Results on band gaps for crystals that contain lanthanum

This report covers 6 crystals that contain lanthanum. Their band gaps were obtained from PBE0+D3(BJ)-ATM calculations carried out in the unnamed plane-wave code and are given in the following table. Structural relaxation had been carried out in advance with PBE, and the resulting geometries were used as given. It should be stated that the mean atomic mass follows from the formula alone and is not a calculated quantity.

| crystal | structure | mean atomic mass (u) | band gap (eV) |
|---|---|---|---|
| K2La2Zr3SnO12 | I4mm | 47.02 | 5.48 |
| KLaZr2O6 | P4/mmm | 45.64 | 5.26 |
| KLaZrSnO6 | I4/mmm | 48.39 | 6.27 |
| KLaSn2O6 | P4/mmm | 51.14 | 3.46 |
| LaPO4 | I4_1/amd | 38.98 | 7.96 |
| K2La2ZrSn3O12 | I4mm | 49.77 | 4.81 |

On the whole, band gap and mean atomic mass move in opposite directions across the table, although individual crystals depart from this. KLaZrSnO6 and KLaZr2O6 form an exception: the larger band gap belongs to KLaZrSnO6 (6.27 eV, compared with 5.26 eV), whereas its mean atomic mass (48.39 u) is higher than that of KLaZr2O6 (45.64 u). Of the crystals in the table, LaPO4 has the largest band gap, at 7.96 eV, and KLaSn2O6 the smallest, at 3.46 eV.

The present calculations do not address whether all of these crystals can be made. Certain of them exist only on paper.